### Comparing point defects in crystals that contain oxygen by distance to the site's neighbours and change in volume per atom

Here are 10 point defects in crystals that contain oxygen, each with its distance to the site's neighbours and change in volume per atom as calculated using PBEsol in VASP.

| crystal | crystal structure | defect | mean distance to neighbours (Å) | change in volume (%) |
|---|---|---|---|---|
| Zr3HfO8 | P-4m2 | 8.33% Y | 2.245 | 0.9 |
| K2WO4 | C2/m | Mo-doped, cell of 28 atoms | 1.774 | -0.3 |
| Y2TeO2 | I4/mmm | 25% Pb | 2.400 | 7.8 |
| SiGe3O8 | Immm | 16.7% B | 1.983 | -0.6 |
| AlGaO3 | Cm | 16.7% P | 2.465 | 17.0 |
| WSnO5 | Pm | V-doped, cell of 28 atoms | 2.018 | -1.1 |
| SiO2 | C2/c | 8.33% N | 1.707 | 0.5 |
| Zr2HfTiO8 | I-4 | In-doped, cell of 48 atoms | 2.054 | 1.0 |
| TiSiO4 | P2 | Sb-doped, cell of 36 atoms | 1.985 | -7.8 |
| Ba3Zr2O7 | I4/mmm | As-doped, cell of 24 atoms | 2.561 | 7.9 |

Where the change in volume per atom is larger, the distance to the site's neighbours is usually larger as well. One pair that breaks the pattern is SiO2 with 8.33% N and V-doped WSnO5. Although SiO2 with 8.33% N has a larger change in volume per atom (0.5 %, compared with -1.1 % for V-doped WSnO5), its distance to the site's neighbours is smaller (1.707 Å, compared with 2.018 Å). Another pair that goes against the trend is Mo-doped K2WO4 and Sb-doped TiSiO4. Although Mo-doped K2WO4 has a larger change in volume per atom (-0.3 %, against -7.8 % for Sb-doped TiSiO4), its distance to the site's neighbours is smaller: 1.774 Å as opposed to 1.985 Å.